**Results for point defects in crystals that contain fluorine: gap between filled and empty levels and substitution energy**

This page gives calculated gap between filled and empty levels and substitution energy for 8 point defects in crystals that contain fluorine. The calculations were done in VASP at the PBE level.

| crystal | crystal structure | defect | gap between filled and empty levels (eV) | substitution energy (eV) |
|---|---|---|---|---|
| CaCdF4 | R-3m | Au-doped, cell of 24 atoms | 0.8 | 9.95 |
| CsBe2BO3F2 | R32 | Ge-doped, cell of 36 atoms | 1.0 | 4.42 |
| KZnF3 | cubic perovskite | Ag-doped, cell of 40 atoms | 0.0 | 3.96 |
| Sc2H3F3 | R32 | O-doped, cell of 32 atoms | 0.7 | 2.57 |
| PbF2 | fluorite | Na-doped, cell of 24 atoms | 0.0 | 1.07 |
| CsCdF3 | cubic perovskite | In-doped, cell of 40 atoms | 0.0 | 0.33 |
| CsKF2 | P4/mmm | Ba-doped, cell of 32 atoms | 0.0 | -0.10 |
| Sr3CdF8 | Pm-3m | Ca-doped, cell of 48 atoms | 5.0 | -5.32 |

Sorting by substitution energy does not bring the gap between filled and empty levels into any recognisable order.

The defects are neutral, and their energies are for atoms exchanged with the pure elements.